The surface energy and mean nearest-neighbour distance of 7 films that contain tungsten in this table come from PET-OMAD-S calculations in UPET 0.3.1.

| crystal | crystal structure | film | surface energy (J/m²) | mean nearest-neighbour distance (Å) |
|---|---|---|---|---|
| WMo3(110) | P4/mmm | 9.0 Å | 3.1 | 2.6367 |
| TaAgW3(010) | Cm | 6.8 Å | 2.6 | 2.6677 |
| Zr3Ru2WSi3(010) | Amm2 | 17.8 Å | 2.5 | 2.5553 |
| Pt3W(100) | I4/mmm | 3.9 Å | 2.4 | 2.6031 |
| WSi2(110) | I4/mmm | 4.6 Å | 2.3 | 2.5240 |
| WMoN2(100) | Pnnm | 7.4 Å | 2.1 | 2.1056 |
| RuWO4(010) | Cmmm | 3.4 Å | 0.8 | 1.9350 |

Crystals with a higher surface energy mostly have a larger mean nearest-neighbour distance as well. An exception: WMo3(110) has a higher surface energy than TaAgW3(010) (3.1 J/m² against 2.6 J/m²), while its mean nearest-neighbour distance is smaller (2.6367 Å against 2.6677 Å).